Using Quantum ESPRESSO at the rev-vdW-DF2 level, we obtained the density of states near the Fermi level and substitution energy of 7 indium-doped crystals that contain sulfur, as listed below.

```
crystal     crystal structure                      defect  DOS within 0.4 eV of the Fermi level (states/eV per atom)  substitution energy (eV)
NbMoSe3S                 P3m1  In-doped, cell of 36 atoms                                                      0.561                      3.77
TaW3S8                   Pmm2  In-doped, cell of 24 atoms                                                      0.495                      4.97
Pt3TeSe2S3                 Cm  In-doped, cell of 27 atoms                                                      0.236                      0.14
NbWTe2S2                P-6m2  In-doped, cell of 24 atoms                                                      0.694                      3.18
Pt3Se5S                  P3m1  In-doped, cell of 36 atoms                                                      0.228                     −0.27
NbSnS4                   P3m1  In-doped, cell of 24 atoms                                                      0.246                      2.07
TiMoTe2S2               P-6m2  In-doped, cell of 24 atoms                                                      0.712                      3.27
```

There is a clear tendency for the substitution energy to be higher in crystals whose density of states near the Fermi level is higher. Exceptions do occur. In-doped NbWTe2S2 has a higher density of states near the Fermi level than In-doped TaW3S8 (0.694 states/eV per atom against 0.495 states/eV per atom), yet its substitution energy is lower (3.18 eV against 4.97 eV).

For the 3 entries that contain selenium, the mean substitution energy is 1.21 eV, against 3.37 eV for the others. The substitution energy ranges from −0.27 eV for In-doped Pt3Se5S to 4.97 eV for In-doped TaW3S8.